### Data for crystals that contain nitrogen: calculated density and elastic constant C44

The table below lists the density and elastic constant C44 of 9 crystals that contain nitrogen. All values were calculated with PBEsol in the unnamed plane-wave code.

| crystal | structure | density (g/cm³) | C44 (GPa) |
|---|---|---|---|
| Ti3AlN4 | P3m1 | 4.08 | 60.01 |
| Hf3Si3N8 | P-6 | 6.48 | 29.77 |
| Si3As3N | P6_3/m | 3.81 | 35.45 |
| NbMo2N3 | I4/mmm | 8.81 | 79.68 |
| Zr2HfAlN4 | I-4m2 | 8.34 | 146.70 |
| MgGeSbN | P3m1 | 4.72 | 8.42 |
| Ti2TaWN2 | P4mm | 11.24 | 99.81 |
| Ta3VN4 | P-6m2 | 13.33 | 247.04 |
| ZrCrN2 | P-3m1 | 6.85 | 159.97 |

The density and the elastic constant C44 tend to go together here. Where the density is higher, the elastic constant C44 is mostly higher as well. One exception is Hf3Si3N8. Its density is higher than that of Ti3AlN4 (6.48 g/cm³ against 4.08 g/cm³), yet its elastic constant C44 is lower (29.77 GPa against 60.01 GPa). Comparing NbMo2N3 with ZrCrN2 gives one more exception: NbMo2N3 has a higher density, 8.81 g/cm³ against 6.85 g/cm³, yet a lower elastic constant C44, 79.68 GPa against 159.97 GPa. Of the crystals listed, Ta3VN4 has the highest density, at 13.33 g/cm³, and Si3As3N has the lowest density, at 3.81 g/cm³.